This table gives calculated density of states near the Fermi level and work function of 8 films that contain niobium. The calculations were done with PW91 in Quantum ESPRESSO 7.5. Structure relaxation had been done beforehand with PBE.

| crystal | crystal structure | film | DOS within 0.2 eV of the Fermi level (states/eV per atom) | work function (eV) |
|---|---|---|---|---|
| ZrNbC2(001) | – | 9 Å, Zr at the surface | 0.278 | 3.391 |
| HfNbC2(001) | – | 9 Å, Hf at the surface | 0.277 | 3.536 |
| NbC(001) | – | 9 Å, Nb at the surface | 0.407 | 3.647 |
| NbN(10-10) | NiAs type | 10.3 Å | 0.520 | 3.733 |
| NbVN2(11-20) | P-6m2 | 8.6 Å | 0.657 | 4.080 |
| NbMoC2(001) | – | 9 Å, Mo at the surface | 0.685 | 4.187 |
| NbW4(0001) | R-3m | 13.9 Å | 0.754 | 4.206 |
| Nb3W(110) | Fm-3m | 6.9 Å | 1.139 | 4.627 |

The largest work function belongs to Nb3W(110) with 4.627 eV, the smallest work function to ZrNbC2(001) with 3.391 eV. Crystals with higher densities of states near the Fermi level mostly have larger work functions as well.

Compare ZrNbC2(001) and HfNbC2(001). With 0.278 states/eV per atom, the density of states near the Fermi level of ZrNbC2(001) is higher than the 0.277 states/eV per atom of HfNbC2(001), yet its work function, 3.391 eV, is smaller than 3.536 eV. A mean work function of 3.690 eV holds for the 4 crystals that contain carbon. The rest average 4.162 eV.